For 11 crystals of space group Amm2 I ran PW91 calculations in SIESTA. The table shows the resulting density and band gap.

| crystal | density (g/cm³) | band gap (eV) |
|---|---|---|
| HfTiW2Si8 | 7.564 | 0.00 |
| AlIn3BiAs3 | 5.441 | 0.00 |
| AlInBi2 | 7.981 | 0.00 |
| HfTiSi4 | 6.023 | 0.00 |
| Zr2Si3Ge | 5.389 | 0.00 |
| MgHgH3F | 5.614 | 0.56 |
| TaNbV2O10 | 4.010 | 1.45 |
| Ti2Pb2SO5 | 6.513 | 1.72 |
| Ca2Ti2SO5 | 3.338 | 1.86 |
| Cs2Pb2Br3Cl3 | 4.544 | 1.96 |
| Mg3ZnO4 | 3.260 | 2.45 |

In general, the density goes down as the band gap goes up. Where the band gap is larger, the density tends to be lower. It doesn't hold for every pair. For Ti2Pb2SO5 I get a band gap of 1.72 eV and a density of 6.513 g/cm³, for Zr2Si3Ge a band gap of 0.00 eV and a density of 5.389 g/cm³, so Ti2Pb2SO5 has the larger band gap but its density is higher. The mean density is 4.280 g/cm³ among the 4 crystals that contain oxygen, against 6.079 g/cm³ among those that don't. I get the highest density for AlInBi2, 7.981 g/cm³, and the lowest density for Mg3ZnO4, 3.260 g/cm³.